Below are calculated values of the work function and net spin moment per atom for 12 films that contain nickel. The method is PBEsol, and the program is the unnamed code.

<table>
<tr><th>crystal</th><th>crystal structure</th><th>film</th><th>work function (eV)</th><th>net moment per atom (μB)</th></tr>
<tr><td>AlNi3(311)</td><td>Cu3Au type</td><td>4.2 Å</td><td>4.747</td><td>0.159</td></tr>
<tr><td>Ni3Au2(10-11)</td><td>R-3m</td><td>7.0 Å</td><td>5.135</td><td>0.363</td></tr>
<tr><td>ScMnGa2Ni4(100)</td><td>–</td><td>8 Å, Sc at the surface</td><td>3.913</td><td>0.457</td></tr>
<tr><td>NiPd(001)</td><td>C2/m</td><td>13.0 Å</td><td>5.051</td><td>0.541</td></tr>
<tr><td>FeNiB(010)</td><td>Ima2</td><td>7.5 Å</td><td>4.051</td><td>0.806</td></tr>
<tr><td>CoNiPd2(110)</td><td>–</td><td>8 Å, Co at the surface</td><td>4.995</td><td>0.868</td></tr>
<tr><td>Co3Ni3Pd2Pt(11-20)</td><td>–</td><td>8 Å, Pt at the surface</td><td>4.910</td><td>0.990</td></tr>
<tr><td>Fe3Co4Ni6Pt2(100)</td><td>–</td><td>11 Å, Pt at the surface</td><td>5.349</td><td>1.279</td></tr>
<tr><td>Fe2Ni3(10-11)</td><td>R-3m</td><td>6.4 Å</td><td>4.670</td><td>1.494</td></tr>
<tr><td>Fe2CoNi2(110)</td><td>I4/mmm</td><td>5.2 Å</td><td>4.855</td><td>1.732</td></tr>
<tr><td>FeNi(001)</td><td>Pmma</td><td>4.3 Å</td><td>4.707</td><td>1.768</td></tr>
<tr><td>Fe2Co3Ni(110)</td><td>Pmm2</td><td>6.0 Å</td><td>5.106</td><td>1.843</td></tr>
</table>

The net spin moment per atom ranges from 0.159 μB for AlNi3(311) to 1.843 μB for Fe2Co3Ni(110). The data give no clear trend between the work function and the net spin moment per atom.